Calculated band gap and transverse speed of sound of crystals of space group Cmmm

The table lists the band gap and transverse speed of sound of 11 crystals of space group Cmmm, calculated with LDA in SIESTA. The mean atomic mass is derived from the formula of each crystal and is not a calculated quantity.

\begin{tabular}{lrrr}
\hline
crystal & band gap (eV) & transverse speed of sound (km/s) & mean atomic mass (u) \\
\hline
V4CN3 & 0.00 & 5.526 & 32.2 \\
Mg3ZnO4 & 3.62 & 5.142 & 25.3 \\
ScNbO4 & 2.01 & 4.387 & 33.6 \\
ReW2O9 & 0.00 & 4.332 & 58.2 \\
ZrGeO4 & 1.17 & 4.299 & 38.0 \\
HfGeO4 & 1.41 & 3.751 & 52.5 \\
GeSnO4 & 0.65 & 3.355 & 42.6 \\
IrRuO4 & 0.00 & 3.289 & 59.5 \\
Co2IrSn3 & 0.00 & 2.821 & 111.0 \\
Li6IBrCl4 & 5.18 & 2.804 & 32.5 \\
TaW & 0.00 & 2.219 & 182.4 \\
\hline
\end{tabular}

V4CN3 shows the highest transverse speed of sound, 5.526 km/s, while TaW shows the lowest transverse speed of sound, 2.219 km/s. Across the table, the transverse speed of sound generally falls as the mean atomic mass rises. The tendency does not hold for ReW2O9 and Li6IBrCl4. The mean atomic mass of ReW2O9 is higher, 58.2 u against 32.5 u, but its transverse speed of sound, 4.332 km/s, is higher than that of Li6IBrCl4, 2.804 km/s. V4CN3 and Li6IBrCl4 match closely in mean atomic mass (32.2 u, 32.5 u) but not in transverse speed of sound (5.526 km/s, 2.804 km/s).